Calculated outward shift of the neighbours and maximum gap near the Fermi level of point defects in crystals that contain zinc

For 11 point defects in crystals that contain zinc we ran r2SCAN calculations in the unnamed plane-wave code. The table shows the resulting outward shift of the neighbours and maximum gap near the Fermi level.

| crystal | crystal structure | defect | mean outward shift of neighbours (Å) | max. gap near the Fermi level (eV) |
|---|---|---|---|---|
| Zn2BiSbO6 | R-3 | Zn vacancy, cell of 39 atoms | 0.18 | 2.70 |
| ZnS | zinc blende | S vacancy, cell of 31 atoms | -0.31 | 2.56 |
| ZnAlInO4 | R3m | In-on-Al antisite, cell of 49 atoms | 0.21 | 2.27 |
| Zn2CdS3 | I-4m2 | S vacancy (next to 4 Zn), cell of 29 atoms | -0.22 | 2.23 |
| Zn3CdSeS3 | Cm | Zn-on-Cd antisite, +1.6% biaxial strain in the (001) plane, cell of 32 atoms | -0.14 | 1.97 |
| Mg2Zn3O5 | R3m | O vacancy (site 4 of 5), cell of 29 atoms | -0.13 | 1.61 |
| Zn2CdSe3 | P3m1 | Cd-on-Zn antisite (site 4 of 4), cell of 48 atoms | 0.14 | 1.34 |
| ZnSnP2 | P-4m2 | Zn-on-Sn antisite, cell of 32 atoms | -0.14 | 0.78 |
| ZnCdHg2Te4 | I-4 | Cd-on-Zn antisite, cell of 32 atoms | 0.15 | 0.43 |
| HgZnTe2 | P6_3mc | Hg-on-Zn antisite, cell of 32 atoms | 0.13 | 0.33 |
| Ca3Zn2Cu2P4 | P-3m1 | Ca-on-Zn antisite, cell of 44 atoms | 0.16 | 0.22 |

The outward shift of the neighbours ranges from -0.31 Å for the S vacancy in ZnS up to 0.21 Å for the In-on-Al antisite in ZnAlInO4. We do not see any clear link between maximum gap near the Fermi level and outward shift of the neighbours for these crystals. The 3 crystals that contain sulfur have a mean outward shift of the neighbours of -0.22 Å. For the others the mean is 0.09 Å. Compare the In-on-Al antisite in ZnAlInO4 and the S vacancy in Zn2CdS3. Their maximum gap near the Fermi level is close (2.27 eV versus 2.23 eV), while their outward shift of the neighbours is not (0.21 Å versus -0.22 Å).